# Crystals that contain lutetium: mean nearest-neighbour distance and density

For 9 crystals that contain lutetium we computed the mean nearest-neighbour distance and density with MACE-MPA-0 in MACE, and the results are collected in the table. The mean atomic mass is included for reference and is simply worked out from the formula of each crystal.

| crystal | structure | mean nearest-neighbour distance (Å) | density (g/cm³) | mean atomic mass (u) |
|---|---|---|---|---|
| LuY3Si6N8O6 | Cm | 1.80 | 4.8 | 34.1 |
| LuAl6GaO12 | R3 | 1.90 | 5.3 | 29.9 |
| LuYAl2O6 | R32 | 1.96 | 6.7 | 41.4 |
| Lu3AlO6 | Cm | 2.01 | 8.0 | 64.8 |
| LuSc2AlO6 | P-6m2 | 2.02 | 5.3 | 38.8 |
| LuNbO4 | Cmmm | 2.04 | 7.0 | 55.3 |
| Ba2LuCu3O7 | Pmmm | 2.08 | 7.1 | 57.9 |
| La2LuYO6 | Cm | 2.28 | 7.1 | 63.8 |
| La3LuCl4O4 | I4mm | 2.55 | 5.8 | 66.5 |

- A larger mean nearest-neighbour distance is usually found in the crystals with a higher mean atomic mass, although not in every case.
- An example that breaks the trend is Lu3AlO6, which has a higher mean atomic mass than LuNbO4 (64.8 u and 55.3 u) but a mean nearest-neighbour distance that is smaller (2.01 Å and 2.04 Å).
- La3LuCl4O4 has the largest mean nearest-neighbour distance in the table, at 2.55 Å, and LuY3Si6N8O6 has the smallest mean nearest-neighbour distance, at 1.80 Å.